Computed maximum gap near the Fermi level, distance to the site's neighbours and change in volume per atom for a set of point defects in crystals that contain zinc

Each of the 7 point defects in crystals that contain zinc in the table has its maximum gap near the Fermi level, distance to the site's neighbours and change in volume per atom from a calculation with PBEsol, run in VASP.

| crystal | crystal structure | defect | max. gap near the Fermi level (eV) | mean distance to neighbours (Å) | change in volume (%) |
|---|---|---|---|---|---|
| MgZnCd2Te4 | I-4 | 12.5% Bi | 0.6 | 2.80 | 0.689 |
| Zn6SeS5 | P3m1 | Br-doped, cell of 36 atoms | 1.3 | 2.63 | 2.986 |
| LiZnSb | P6_3mc | Cu-doped, cell of 24 atoms | 0.4 | 2.62 | -1.690 |
| Zn8SeS7 | P3m1 | 4.76% Cl | 1.3 | 2.53 | 1.596 |
| ZnCdSeS | Pmm2 | Ag-doped, cell of 32 atoms | 0.8 | 2.52 | -0.864 |
| Zn2SeS | R3m | P-doped, cell of 28 atoms | 1.4 | 2.29 | -1.071 |
| Mg7ZnO8 | P2/m | 14.3% Li | 4.0 | 2.14 | -1.296 |

There is a tendency for the maximum gap near the Fermi level to be smaller in crystals whose distance to the site's neighbours is larger. Compare Br-doped Zn6SeS5 with Ag-doped ZnCdSeS: a larger distance to the site's neighbours for Br-doped Zn6SeS5 (2.63 Å against 2.52 Å) comes with a larger maximum gap near the Fermi level (1.3 eV against 0.8 eV). The maximum gap near the Fermi level ranges from 0.4 eV for Cu-doped LiZnSb to 4.0 eV for Mg7ZnO8 with 14.3% Li.